# Table of calculated gap between filled and empty levels and defect formation energy for point defects in crystals that contain hafnium

Listed below are the gap between filled and empty levels and defect formation energy of 9 point defects in crystals that contain hafnium, as calculated with PBE+D3(BJ) using GPAW 26.7.0.

\begin{tabular}{lrrrr}
\hline
crystal & crystal structure & defect & gap between filled and empty levels (eV) & defect formation energy (eV) \\
\hline
Zr2Hf2SnS10 & P-3m1 & Sn-on-Zr antisite, cell of 45 atoms & 0.325 & 4.01 \\
HfTiS4 & P-3m1 & Hf interstitial, cell of 25 atoms & 0.000 & -2.69 \\
HfSe2 & CdI2 type & Hf interstitial, −0.5\% biaxial strain in the (0001) plane, cell of 28 atoms & 0.000 & 3.09 \\
Hf3Se2S4 & P3m1 & Se-on-S antisite (site 3 of 4), cell of 36 atoms & 0.404 & 0.59 \\
HfCl4 & P2/c & Cl vacancy (2-fold site), cell of 29 atoms & 1.001 & 4.04 \\
ZrHfSeS3 & P3m1 & Hf vacancy (next to 6 S), cell of 35 atoms & 0.360 & 7.34 \\
ZrHfS4 & P-3m1 & Hf vacancy, +1.5\% biaxial strain in the (0001) plane, cell of 23 atoms & 0.840 & 7.34 \\
ZrHfSnS6 & P3m1 & Sn interstitial, cell of 37 atoms & 0.000 & 0.88 \\
HfSn2Se6 & C2/m & Cu interstitial, cell of 28 atoms & 0.000 & 0.03 \\
\hline
\end{tabular}

A mean gap between filled and empty levels of 0.108 eV is obtained for the 3 crystals that contain tin, compared with 0.434 eV for the rest. In general, a larger gap between filled and empty levels is accompanied by a higher defect formation energy. One deviation from the trend is found when the Se-on-S antisite in Hf3Se2S4 is compared with the Sn-on-Zr antisite in Zr2Hf2SnS10: with a larger gap between filled and empty levels (0.404 eV against 0.325 eV), the Se-on-S antisite in Hf3Se2S4 nevertheless has a defect formation energy that is lower (0.59 eV against 4.01 eV). The defects are neutral, and their energies refer to atoms exchanged with the pure elements.